Calculations with SevenNet-l3i5 in SevenNet 0.13.0 gave the bulk modulus, elastic constant C11, minimum optical phonon frequency and volume per atom shown here. The set covers 7 crystals of space group P-6m2.

```
crystal   bulk modulus (GPa)  C11 (GPa)  min. optical phonon at Γ (cm⁻¹)  volume per atom (Å³)
Al5CuRu                119.3      161.0                             24.9                 14.97
GaFe6Sn                130.3      189.8                             76.7                 13.09
YGaRu3Bi               138.2      162.4                            −48.4                 19.22
TiPd4Ge                154.2      212.5                             39.4                 15.35
Ni4GeSn                157.6      197.9                            −49.4                 12.89
TaCo6W                 289.7      402.7                             72.8                 11.83
TaW2N3                 360.2      478.2                             68.9                 10.37
```

In most cases, where the bulk modulus is higher, the elastic constant C11 is higher. The trend fails for YGaRu3Bi against GaFe6Sn. Bulk modulus: 138.2 GPa and 130.3 GPa. Elastic constant C11: 162.4 GPa and 189.8 GPa. The elastic constant C11 of YGaRu3Bi is lower despite the higher bulk modulus. Top of the range in elastic constant C11: TaW2N3, 478.2 GPa. Bottom: Al5CuRu, 161.0 GPa. Where a frequency below is negative, it is imaginary. In that case the structure does not hold in this form.